# Calculated volume per atom, density of states near the Fermi level and density of crystals of three elements

In the table, 7 crystals of three elements are given with their volume per atom, density of states near the Fermi level and density, which were obtained from TM calculations in VASP 6.6.1. The mean atomic mass column is obtained from the formula alone, not from the calculations.

| crystal | structure | volume per atom (Å³) | DOS within 0.2 eV of the Fermi level (states/eV per atom) | density (g/cm³) | mean atomic mass (u) |
|---|---|---|---|---|---|
| Fe2PtSn | F-43m | 14.7 | 0.4 | 12.1 | 106.4 |
| LuTaN2 | P6_3/mmc | 11.5 | 0.0 | 13.8 | 96.0 |
| ZrTa3C4 | Pm-3m | 11.4 | 0.3 | 12.4 | 85.3 |
| BaTiSe3 | cubic perovskite | 25.4 | 0.3 | 5.5 | 84.4 |
| Fe2CoSn | F-43m | 12.9 | 0.7 | 9.3 | 72.3 |
| Fe2NiSn | F-43m | 13.1 | 0.5 | 9.1 | 72.3 |
| SrPd2O6 | P-31m | 13.9 | 1.1 | 5.3 | 44.1 |

The highest density in the table is found for LuTaN2 (13.8 g/cm³), the lowest for SrPd2O6 (5.3 g/cm³). In general, the mean atomic mass is higher where the density is higher. Fe2CoSn and BaTiSe3 go against this. Although the density of Fe2CoSn (9.3 g/cm³) is higher than that of BaTiSe3 (5.5 g/cm³), a lower mean atomic mass is obtained for Fe2CoSn: 72.3 u against 84.4 u. BaTiSe3 is less dense than Fe2CoSn even though its atoms are heavier. This is because they take up more room, with a volume per atom of 25.4 Å³ against 12.9 Å³. Since density is the mean atomic mass divided by the volume per atom, the larger volume outweighs the heavier atoms.